### Elastic constant C11, longitudinal speed of sound, Young's modulus and mean nearest-neighbour distance of crystals of space group P-6m2

Below are the elastic constant C11, longitudinal speed of sound, Young's modulus and mean nearest-neighbour distance of 10 crystals of space group P-6m2. The calculations used PBE as implemented in SIESTA.

```
crystal,C11 (GPa),longitudinal speed of sound (km/s),Young's modulus (GPa),mean nearest-neighbour distance (Å)
LaPtSb,157.19,3.544,72,2.9164
Sc2Te2Se,74.92,3.965,45,2.8143
Ti2PI,136.78,5.239,127,2.6195
CdCu2Sn,82.11,3.429,36,2.6023
Ti4P2IBr,140.53,5.455,133,2.5850
TaNbN2,610.63,7.501,566,2.2360
Li6SeC,65.19,5.506,49,2.2115
HfMoN2,512.20,6.831,444,2.2106
Li6CS,74.19,7.030,59,2.1865
TaVN2,608.23,7.681,572,2.1380
```

TaNbN2 has the highest elastic constant C11 in the table, 610.63 GPa, and Li6SeC has the lowest elastic constant C11, 65.19 GPa. Crystals with a higher Young's modulus mostly have a higher elastic constant C11 as well. The tendency does not hold for Li6SeC and CdCu2Sn. Although Li6SeC has a higher Young's modulus (49 GPa against 36 GPa), its elastic constant C11 of 65.19 GPa is lower than the 82.11 GPa of CdCu2Sn. For the 3 entries that contain nitrogen, the mean elastic constant C11 comes to 577.02 GPa. The other entries average 104.42 GPa.